Crystals that contain selenium: band gap and effective hole mass

For 9 crystals that contain selenium, we calculated the band gap and effective hole mass. The calculations used optB88-vdW and were carried out in CP2K 2026.2. Before these calculations, the structures had already been relaxed with PBE+D3(BJ). No calculation was needed for the mean atomic mass. The chemical formula fixes it.

| crystal | band gap (eV) | mean atomic mass (u) | hole mass (mₑ) |
|---|---|---|---|
| Bi2SeO5 (Aem2) | 2.753 | 72 | 1.617 |
| WMo3Se8 (Imm2) | 0.771 | 92 | 0.865 |
| Sn3SeS5 (P3m1) | 0.738 | 66 | 0.584 |
| WMo2Se3S3 (Cm) | 0.728 | 79 | 0.745 |
| MoTeSe (Pm) | 0.724 | 101 | 1.278 |
| ScSb3Te3Se3 (R3m) | 0.679 | 103 | 0.512 |
| Hf3Se2S4 (P-3m1) | 0.635 | 91 | 0.314 |
| In4SeS3 (P3m1) | 0.554 | 79 | 0.193 |
| Hf2Se3S (P3m1) | 0.386 | 104 | 0.267 |

In most cases, the crystals with the larger effective hole mass also show the larger band gap. MoTeSe and Sn3SeS5 go against this tendency. MoTeSe has the larger effective hole mass, 1.278 mₑ against 0.584 mₑ. Yet its band gap is smaller, 0.724 eV against 0.738 eV. At the top of the effective hole mass scale sits Bi2SeO5, with 1.617 mₑ. At the bottom sits In4SeS3, with 0.193 mₑ. Among the crystals, 5 contain sulfur. Their mean effective hole mass is 0.421 mₑ, compared with 1.068 mₑ for the others.